Crystals of three elements: density, formation energy and mean nearest-neighbour distance

Listed below are 9 crystals of three elements with their density, formation energy and mean nearest-neighbour distance, as obtained from PBE calculations in VASP 6.6.1.

| crystal | structure | density (g/cm³) | formation energy (eV/atom) | mean nearest-neighbour distance (Å) |
|---|---|---|---|---|
| Ag2AuIr | Pmm2 | 14.9 | 0.28 | 2.8139 |
| AuIrGe2 | Pmn2_1 | 12.8 | -0.09 | 2.5069 |
| Ta9Co2S6 | P-62m | 10.5 | -0.75 | 2.4633 |
| La2ZnHg | Heusler | 7.9 | -0.40 | 3.3342 |
| SrLaCu10 | P6/mmm | 7.4 | -0.11 | 2.6222 |
| GaTlSe2 | I4/mcm | 6.5 | -0.56 | 2.6685 |
| Nb3S2O2 | Pm | 5.3 | -1.51 | 2.2410 |
| Al5Ga3N8 | Cm | 4.3 | -1.05 | 1.9127 |
| Mg3B2Se6 | Pnnm | 3.9 | -0.67 | 2.1764 |

Across the table, the mean nearest-neighbour distance ranges from 1.9127 Å for Al5Ga3N8 to 3.3342 Å for La2ZnHg. Crystals with a larger mean nearest-neighbour distance tend to have a higher formation energy. The tendency does not hold in every case. Compare La2ZnHg and AuIrGe2: the former has the larger mean nearest-neighbour distance (3.3342 Å against 2.5069 Å), but its formation energy is lower (-0.40 eV/atom against -0.09 eV/atom). As a rule, volumes calculated with PBE are slightly larger than measured, which makes the densities slightly too low.